**Calculated density of states near the Fermi level and maximum atomic spin moment for films that contain manganese**

Here we have 16 films that contain manganese, and the table gives their density of states near the Fermi level and maximum atomic spin moment as we calculate them with PBE in CP2K. We don't relax the structures in these runs. That step uses PBEsol, a different method, and happens first.

```
crystal            crystal structure                     film  DOS within 0.2 eV of the Fermi level (states/eV per atom)  max. spin moment of an atom (μB)
LaMnAs(100)                        –   8 Å, La at the surface                                                      0.848                              2.11
LaYMn2As2(100)                     –    8 Å, Y at the surface                                                      0.876                              2.12
MgMn2AlGe2(001)                    –  12 Å, Mg at the surface                                                      0.403                              2.18
MnAlGe(001)                        –  12 Å, Al at the surface                                                      0.427                              2.26
TaMn2Al(110)                 Heusler                    8.4 Å                                                      0.843                              2.83
CaMnSi(100)                   P4/nmm                    9.7 Å                                                      0.730                              2.90
Mn5Fe3Os2B10(100)                  –   7 Å, Os at the surface                                                      0.427                              3.15
YMnAl(100)                         –  10 Å, Al at the surface                                                      0.913                              3.22
Y5Mn5Al3Pb2(100)                   –  10 Å, Pb at the surface                                                      0.895                              3.24
MnFeCo(010)                        –   8 Å, Mn at the surface                                                      1.112                              3.34
BaNbMnAs2(100)                 I-4m2                    6.0 Å                                                      0.811                              3.82
MnNi3(111)                Cu3Au type                    4.0 Å                                                      1.030                              3.92
MnNi2Sn(110)                 Heusler                    8.4 Å                                                      0.615                              4.20
MnSe(10-10)                NiAs type                    9.8 Å                                                      0.573                              4.27
MnGaNi2(100)                       –   8 Å, Mn at the surface                                                      0.707                              4.46
HfMnAu(001)                        –  12 Å, Mn at the surface                                                      0.685                              4.56
```

HfMnAu(001) has the largest maximum atomic spin moment in the table, 4.56 μB, and LaMnAs(100) has the smallest, 2.11 μB. If we plot density of states near the Fermi level against maximum atomic spin moment for these crystals, we get no clear pattern. The 3 crystals that contain nickel have a mean maximum atomic spin moment of 4.19 μB, and the others have one of 3.08 μB.